Results for crystals of space group P-3m1: Poisson's ratio, shear modulus and bulk modulus

The following table contains calculated Poisson's ratio, shear modulus and bulk modulus for 8 crystals of space group P-3m1. The calculations were done with PBEsol in VASP 6.6.1.

```
crystal,Poisson's ratio,shear modulus (GPa),bulk modulus (GPa)
KTlI2,0.3294,5.7,14.67
Ca3Bi2,0.3078,14.4,32.69
CrAgS2,0.4203,16.6,98.76
Y3InAg2,0.3371,25.9,70.89
Pb3Te2S,0.2599,28.1,49.15
Sn3Te2S,0.2532,30.2,51.08
K2BaMgP2O8,0.2488,49.2,81.57
Al3Rh2Ru,0.2556,127.2,217.88
```

Looking at the shear moduli and Poisson's ratios together, a higher shear modulus is mostly accompanied by a lower Poisson's ratio. The tendency does not hold for CrAgS2 and KTlI2. The shear modulus of CrAgS2 is higher (16.6 GPa, against 5.7 GPa for KTlI2). Its Poisson's ratio is higher (0.4203, against 0.3294). CrAgS2 has the highest Poisson's ratio in the table, at 0.4203, while the lowest Poisson's ratio, 0.2488, belongs to K2BaMgP2O8.